For 11 films with (100) faces, the minimum direct gap and mean nearest-neighbour distance were computed at the PBEsol level with the unnamed code. The values are given in the table.

```
crystal          crystal structure    film  minimum direct gap (eV)  mean nearest-neighbour distance (Å)
SrO2(100)                     Cmcm  12.9 Å                      2.5                                1.809
ZrTiO4(100)                 Pmn2_1   7.8 Å                      3.9                                1.849
Na3VO4(100)                  I-42m  12.5 Å                      2.5                                1.906
AlGa2N3(100)                  Imm2   9.5 Å                      2.1                                1.871
ZnAlNO(100)                 Pca2_1   8.2 Å                      1.9                                1.818
Ag2GeTeS2(100)                Imm2   6.2 Å                      0.6                                2.346
Mg2ZnCd2S5(100)               Imm2   6.0 Å                      2.1                                2.388
Ga2In3As5(100)                Imm2   4.2 Å                      1.5                                2.480
Zn3Hg2Se5(100)                Imm2   4.1 Å                      1.8                                2.412
BaScIO2(100)                  Cmcm   6.0 Å                      2.4                                2.346
CdCu2SiTe4(100)              I-42m  12.2 Å                      0.7                                2.529
```

Across the table, the mean nearest-neighbour distance mostly decreased where the minimum direct gap increased. The comparison of Na3VO4(100) with ZnAlNO(100) ran counter to this: a minimum direct gap of 2.5 eV against 1.9 eV came with a mean nearest-neighbour distance of 1.906 Å against 1.818 Å, so the mean nearest-neighbour distance of Na3VO4(100) was larger. Zn3Hg2Se5(100) and Ag2GeTeS2(100) also departed from the trend. Although the minimum direct gap of Zn3Hg2Se5(100) (1.8 eV) was larger than that of Ag2GeTeS2(100) (0.6 eV), the mean nearest-neighbour distance of Zn3Hg2Se5(100) was larger, at 2.412 Å compared with 2.346 Å. The calculations placed ZrTiO4(100) at the top of the range in minimum direct gap, with 3.9 eV, and Ag2GeTeS2(100) at the bottom, with 0.6 eV.